This table contains 8 crystals of space group I4/mmm. Their transverse speed of sound, elastic constant C44 and Grüneisen parameter were computed in UPET with PET-OMAD-S.

| crystal | transverse speed of sound (km/s) | C44 (GPa) | Grüneisen parameter at 300 K |
|---|---|---|---|
| Zr2TaC3 | 4.163 | 125 | 1.81 |
| LuRu2Si2 | 2.679 | 54 | 1.59 |
| Al4Cu | 3.032 | 31 | 1.44 |
| CuAuSn | 1.588 | 30 | 2.60 |
| Ca2As | 3.114 | 29 | 1.80 |
| Ca2Sb | 2.696 | 23 | 1.33 |
| Ca2Bi | 2.179 | 20 | 1.42 |
| Cs2HgO2 | 1.277 | 8 | 1.36 |

The largest Grüneisen parameter in the table is found for CuAuSn (2.60), the smallest for Ca2Sb (1.33). Where the Grüneisen parameter is larger, the elastic constant C44 is mostly higher too. Against the trend, a larger Grüneisen parameter is found for CuAuSn than for LuRu2Si2 (2.60 and 1.59), whereas the elastic constant C44 of CuAuSn is lower: 30 GPa, compared with 54 GPa. The Grüneisen parameter does not change in one direction along the series Ca2As 1.80, Ca2Sb 1.33, Ca2Bi 1.42, in which a single element is replaced by the next one down its group. Although Zr2TaC3 and Ca2As have almost equal Grüneisen parameters (1.81 and 1.80), their elastic constants C44 are clearly different, at 125 GPa and 29 GPa.